The surface energy, mean nearest-neighbour distance and density of states near the Fermi level of 8 films that contain aluminium were calculated with LDA in SIESTA 5.4.2 and are listed below.

| crystal | crystal structure | film | surface energy (J/m²) | mean nearest-neighbour distance (Å) | DOS within 0.2 eV of the Fermi level (states/eV per atom) |
|---|---|---|---|---|---|
| AlPt(110) | CsCl type | 4.3 Å | 1.59 | 2.6025 | 0.5 |
| Al2PtRh(110) | P4/mmm | 11.0 Å | 1.61 | 2.5204 | 0.3 |
| Al3Ir(11-20) | P6_3/mmc | 8.6 Å | 1.62 | 2.4702 | 0.3 |
| Al2Ni(001) | Immm | 12.0 Å | 1.82 | 2.5127 | 0.5 |
| TiAl2(010) | Cmmm | 12.1 Å | 1.92 | 2.6836 | 0.5 |
| Al4CuRu(100) | I422 | 12.0 Å | 2.02 | 2.4811 | 0.5 |
| AlNi(110) | CsCl type | 12.1 Å | 2.05 | 2.4204 | 0.4 |
| AlCo(110) | CsCl type | 9.9 Å | 2.70 | 2.3919 | 0.6 |

The mean nearest-neighbour distance is largest for TiAl2(010) (2.6836 Å) and smallest for AlCo(110) (2.3919 Å). Mean nearest-neighbour distance and surface energy mostly run opposite: a larger mean nearest-neighbour distance usually means a lower surface energy. This does not hold for TiAl2(010) and Al2PtRh(110). The mean nearest-neighbour distance of TiAl2(010), 2.6836 Å, exceeds the 2.5204 Å of Al2PtRh(110), but the surface energy of TiAl2(010) is higher: 1.92 J/m² against 1.61 J/m².